### Crystals of three elements: band gap and effective hole mass

Below are 9 crystals of three elements with their band gap and effective hole mass. All values were calculated with LDA using GPAW. All calculations use structures relaxed earlier with HSE06+D3.

| crystal | band gap (eV) | hole mass (mₑ) |
|---|---|---|
| Al3GaTe10 (P1) | 0.70 | 0.5 |
| GeSeS (Pc) | 1.63 | 0.6 |
| GeSeS (P2_1/c) | 1.60 | 0.6 |
| Ga2SnI6 (R3) | 1.80 | 1.3 |
| AgCN (P6mm) | 2.05 | 1.4 |
| MoH3F3 (R3m) | 2.18 | 1.5 |
| CuCN (P6mm) | 2.67 | 2.6 |
| CaCl2O4 (Ccce) | 2.68 | 2.8 |
| ZrW2O8 (P-3m1) | 3.21 | 4.6 |

Of all entries, ZrW2O8 has the largest effective hole mass, at 4.6 mₑ, and Al3GaTe10 the smallest, at 0.5 mₑ. Band gap and effective hole mass tend to rise together in this table. Band gaps from LDA are usually smaller than measured ones.